**Calculated density of states near the Fermi level, work function and mean nearest-neighbour distance for films that contain palladium**

We calculated the density of states near the Fermi level, work function and mean nearest-neighbour distance of 9 films that contain palladium with r2SCAN in the unnamed code. The table gives the values.

| crystal | crystal structure | film | DOS within 0.2 eV of the Fermi level (states/eV per atom) | work function (eV) | mean nearest-neighbour distance (Å) |
|---|---|---|---|---|---|
| Co3Pd2PtSO5(100) | – | 13 Å, S at the surface | 0.2 | 5.345 | 1.9257 |
| Pd3P(010) | Pnma | 3.7 Å | 0.7 | 4.551 | 2.2965 |
| PdSe2(100) | Pa-3 | 12.6 Å | 0.4 | 5.041 | 2.4511 |
| ThPd2Si2(100) | I4/mmm | 4.2 Å | 0.6 | 4.234 | 2.5396 |
| ZnAuPd2(101) | – | 9 Å, Au at the surface | 0.3 | 5.199 | 2.5803 |
| AlGaPd16(001) | – | 8 Å, Ga at the surface | 1.2 | 5.000 | 2.6593 |
| AlInPd16(001) | – | 8 Å, In at the surface | 1.1 | 4.979 | 2.6942 |
| AgPd3(100) | I4/mmm | 3.9 Å | 1.3 | 4.815 | 2.6978 |
| BaPdAs(11-20) | P-6m2 | 6.5 Å | 1.0 | 3.024 | 2.7407 |

The highest density of states near the Fermi level in the table was found for AgPd3(100) (1.3 states/eV per atom), the lowest density of states near the Fermi level for Co3Pd2PtSO5(100) (0.2 states/eV per atom). Crystals with a larger mean nearest-neighbour distance mostly had a higher density of states near the Fermi level as well. Against this tendency, ZnAuPd2(101) had a larger mean nearest-neighbour distance than Pd3P(010) (2.5803 Å against 2.2965 Å) but a density of states near the Fermi level that was lower (0.3 states/eV per atom against 0.7 states/eV per atom). Another exception was found for BaPdAs(11-20) and AlGaPd16(001). Although the mean nearest-neighbour distance of BaPdAs(11-20) was larger (2.7407 Å, compared with 2.6593 Å for AlGaPd16(001)), its density of states near the Fermi level of 1.0 states/eV per atom was lower than the 1.2 states/eV per atom of AlGaPd16(001).